**Calculated distance to the site's neighbours and substitution energy of indium-doped crystals that contain germanium**

I have now computed distance to the site's neighbours and substitution energy for 13 indium-doped crystals that contain germanium with PBE, running Quantum ESPRESSO, and the results are collected in the following table.

| crystal | crystal structure | defect | mean distance to neighbours (Å) | substitution energy (eV) |
|---|---|---|---|---|
| Si5GeN8 | Pm | In-doped, cell of 28 atoms | 2.033 | 5.84 |
| Si3GeO8 | Cmmm | In-doped, cell of 24 atoms | 2.071 | 6.16 |
| SiGe3O8 | Cmmm | In-doped, cell of 48 atoms | 2.086 | 5.56 |
| HfGeSn2N4 | Cm | In-doped, cell of 32 atoms | 2.152 | 1.39 |
| HfGeO4 | Cmmm | In-doped, cell of 24 atoms | 2.177 | 1.39 |
| GeSiC2 | R3m | In-doped, cell of 28 atoms | 2.208 | 1.98 |
| Hf2SiGeO8 | I-4 | In-doped, cell of 24 atoms | 2.296 | 8.04 |
| Si13Ge3 | Cm | In-doped, cell of 32 atoms | 2.554 | 1.32 |
| PdIrGe | P4/nmm | In-doped, cell of 24 atoms | 2.555 | -0.36 |
| LaAl2Ge2 | P-3m1 | In-doped, cell of 30 atoms | 2.704 | 0.99 |
| SiGeSn2 | R3m | In-doped, cell of 28 atoms | 2.727 | 0.16 |
| GeSnTeS | R3m | In-doped, cell of 28 atoms | 2.831 | 0.26 |
| CaLi4CdGe2 | R-3m | In-doped, cell of 32 atoms | 3.015 | 0.54 |

The substitution energy ranges from -0.36 eV for In-doped PdIrGe to 8.04 eV for In-doped Hf2SiGeO8. I see a general tendency for a larger distance to the site's neighbours to go with a lower substitution energy. The trend does not hold for In-doped Hf2SiGeO8 and In-doped SiGe3O8. Although the distance to the site's neighbours of In-doped Hf2SiGeO8 is larger (2.296 Å compared with 2.086 Å), its substitution energy of 8.04 eV is higher than the 5.56 eV of In-doped SiGe3O8. The defects are neutral, and their energies are for atoms exchanged with the pure elements.